# Minimum direct gap and ionisation energy for a set of sheets that contain sulfur

We calculated the minimum direct gap and ionisation energy of 11 sheets that contain sulfur with r2SCAN+rVV10, using VASP 6.6.1. The results are collected in the table. All structures come from a preceding relaxation carried out with PBE+D3(BJ).

```
crystal                     form  minimum direct gap (eV)  ionisation energy (eV)
MoS2       turned 180°, S over S                     1.91                   5.884
WS2                     2 layers                     1.98                   5.455
InS                 single layer                     2.44                   6.713
ZrSnSe2S2           single layer                     1.06                   6.477
ZnPS3                   2 layers                     2.85                   6.304
Hf2SeS3                 2 layers                     1.13                   6.241
WMoS4               single layer                     1.92                   6.025
GeS2                single layer                     2.02                   5.882
HfSeS                   3 layers                     1.82                   6.027
ZrS2         parallel, S over Zr                     1.97                   6.700
Ga2SeS                  4 layers                     1.92                   5.626
```

No crystal in the table exceeds the minimum direct gap of ZnPS3, which is 2.85 eV, and none falls below that of ZrSnSe2S2, which is 1.06 eV. In this table, the minimum direct gap and the ionisation energy show no clear relation. Compare WS2 and ZrS2. Their minimum direct gap is close (1.98 eV against 1.97 eV), their ionisation energy is not (5.455 eV against 6.700 eV).